Here are ionisation energy, electron affinity and minimum direct gap for 7 films with (001) faces. All values come from HSE03 calculations run in VASP. Before these calculations, all structures had been relaxed with r2SCAN.

```
crystal,crystal structure,film,ionisation energy (eV),electron affinity (eV),minimum direct gap (eV)
Si(001),Ia-3,"6.7 Å, H-capped",4.7,3.42,1.690
InAs(001),Pa-3,11.3 Å,5.0,4.29,0.722
GaAs(001),Pa-3,10.6 Å,5.0,3.98,1.059
YbTe(001),rock salt,6.2 Å,5.3,2.83,2.497
AlSiP3(001),Pnma,12.1 Å,5.4,4.53,1.076
NbInO4(001),P2/c,7.7 Å,7.5,3.65,3.875
BiVO4(001),I4_1/a,11.6 Å,7.9,4.78,3.115
```

In most cases the crystal with the higher ionisation energy also has the larger minimum direct gap. InAs(001) and Si(001) don't fit this. The ionisation energy of InAs(001) is higher (5.0 eV vs. 4.7 eV), but its minimum direct gap of 0.722 eV is smaller than the 1.690 eV of Si(001). The minimum direct gap runs from 0.722 eV for InAs(001) up to 3.875 eV for NbInO4(001). For YbTe(001) and AlSiP3(001) the ionisation energy is close, 5.3 eV against 5.4 eV. The minimum direct gap is not: 2.497 eV against 1.076 eV.